The following table holds calculated Poisson's ratio, Debye temperature and shear modulus for 7 crystals of space group P4/mmm. VASP 6.6.1 was used with PBE for all of them.

| crystal | Poisson's ratio | elastic Debye temperature (K) | shear modulus (GPa) |
|---|---|---|---|
| Na2TaNbO6 | 0.260 | 631 | 107.83 |
| InBiN2 | 0.271 | 365 | 71.42 |
| YPbPS | 0.252 | 297 | 41.33 |
| YPbPO | 0.268 | 296 | 41.26 |
| YPbPSe | 0.253 | 273 | 38.81 |
| Li2MgHg | 0.272 | 221 | 16.49 |
| In2TeSe | 0.294 | 199 | 21.22 |

- The highest Debye temperature in the table belongs to Na2TaNbO6, at 631 K. The lowest belongs to In2TeSe, at 199 K.
- Crystals with a higher shear modulus mostly have a higher Debye temperature as well.
- Compare In2TeSe with Li2MgHg. In2TeSe has a shear modulus of 21.22 GPa, Li2MgHg one of 16.49 GPa. Still, In2TeSe has a lower Debye temperature, with 199 K against 221 K.
- The series YPbPO 296 K, YPbPS 297 K, YPbPSe 273 K replaces one element by the next one down the group. The Debye temperature shows no steady trend.